Crystals that contain oxygen: density of states near the Fermi level, degree of spin polarisation near the Fermi level and net spin moment per atom

The table lists density of states near the Fermi level, degree of spin polarisation near the Fermi level and net spin moment per atom for 10 crystals that contain oxygen, calculated with PBEsol in FLEUR MaX-R8.1.

```
crystal             DOS within 0.2 eV of the Fermi level (states/eV per atom)  degree of spin polarisation (%)  net moment per atom (μB)
BaSrRu2O6 (P4/mmm)                                                        0.5                                5                      0.34
LaMnPO (P4/nmm)                                                           0.6                               69                      0.32
Ce2O3 (P-3m1)                                                             1.7                               94                      0.40
Sr2HfRuO6 (C2/m)                                                          0.3                               94                      0.20
VO2 (I4_1/amd)                                                            0.6                               95                      0.33
TiOF (R-3m)                                                               0.7                               95                      0.33
Nd2BiO2 (I4/mmm)                                                          5.1                               97                      1.23
MgCoO2 (R-3m)                                                             0.7                              100                      0.75
Ba2FeMoO6 (Fm-3m)                                                         0.2                              100                      0.40
Li2FeO2 (P-3m1)                                                           0.3                              100                      0.80
```

As net spin moment per atom rises, degree of spin polarisation near the Fermi level mostly rises too. BaSrRu2O6 and Sr2HfRuO6 break the pattern. The net spin moment per atom of BaSrRu2O6 is larger (0.34 μB against 0.20 μB), but its degree of spin polarisation near the Fermi level is lower (5 % against 94 %).